This entry records volume per atom and density for 13 crystals of space group R3m. None of the values are measured: each comes from a PBEsol calculation in the unnamed plane-wave code.

| crystal | volume per atom (Å³) | density (g/cm³) |
|---|---|---|
| CaZn3O4 | 12.972 | 4.80 |
| RbNbO3 | 13.425 | 5.60 |
| GaIn3N4 | 14.458 | 6.75 |
| Ga2AsN | 16.638 | 5.70 |
| Al2GaTlBAs5 | 22.245 | 5.33 |
| In2B3Sb5 | 23.122 | 6.25 |
| Sn4SeS7 | 23.557 | 4.57 |
| Zn2Cd3Se2S3 | 23.717 | 5.06 |
| YbTlSeS | 25.344 | 8.00 |
| ZnTlAsSe | 26.465 | 6.65 |
| Mg2Zn3Te5 | 29.979 | 4.89 |
| Ge5Sn2Pb3 | 30.407 | 6.67 |
| SiSn2Pb | 32.305 | 6.07 |

The highest density in the table belongs to YbTlSeS (8.00 g/cm³), and the lowest to Sn4SeS7 (4.57 g/cm³). As far as this table goes, knowing the volume per atom of a crystal tells one little about its density. For reference: density equals mean atomic mass over volume per atom, and u/Å³ times 1.6605 gives g/cm³.

Calculations of this kind do not show whether all of these crystals can be made, and some exist only on paper.